**Point defects in crystals that contain hafnium compared by distance to the site's neighbours, maximum atomic spin moment, maximum gap near the Fermi level and change in volume per atom**

The table lists distance to the site's neighbours, maximum atomic spin moment, maximum gap near the Fermi level and change in volume per atom for 7 point defects in crystals that contain hafnium, calculated with PBEsol in VASP.

```
crystal,crystal structure,defect,mean distance to neighbours (Å),max. spin moment of an atom (μB),max. gap near the Fermi level (eV),change in volume (%)
HfTi3O8,P2/m,12.5% Cl,2.474,0.36,2.0,9.064
Sr3HfTi2O9,Cmmm,"Bi-doped, cell of 30 atoms",2.172,0.20,1.2,5.279
ZrHf3O8,P-4m2,8.33% Bi,2.196,0.18,3.1,1.706
SrHfO3,Cmcm,8.33% N,2.116,0.46,2.7,0.895
ZrHfGe2O8,I-4,25% Ga,1.858,0.10,4.0,0.862
ZrHf2TiO8,Pm,6.25% N,2.409,0.39,1.6,0.474
HfO2,Pca2_1,12.5% Nb,2.112,0.69,3.2,-0.472
```

For the maximum gap near the Fermi level, the two ends of the table are Bi-doped Sr3HfTi2O9 at 1.2 eV and ZrHfGe2O8 with 25% Ga at 4.0 eV. Crystals with a larger maximum gap near the Fermi level mostly have a smaller distance to the site's neighbours. The tendency does not hold for HfTi3O8 with 12.5% Cl and Bi-doped Sr3HfTi2O9. The maximum gap near the Fermi level of HfTi3O8 with 12.5% Cl is larger, at 2.0 eV against 1.2 eV, but its distance to the site's neighbours is larger: 2.474 Å against 2.172 Å. Of the crystals in the table, 3 contain titanium. Their mean maximum gap near the Fermi level is 1.6 eV, and that of the others is 3.2 eV.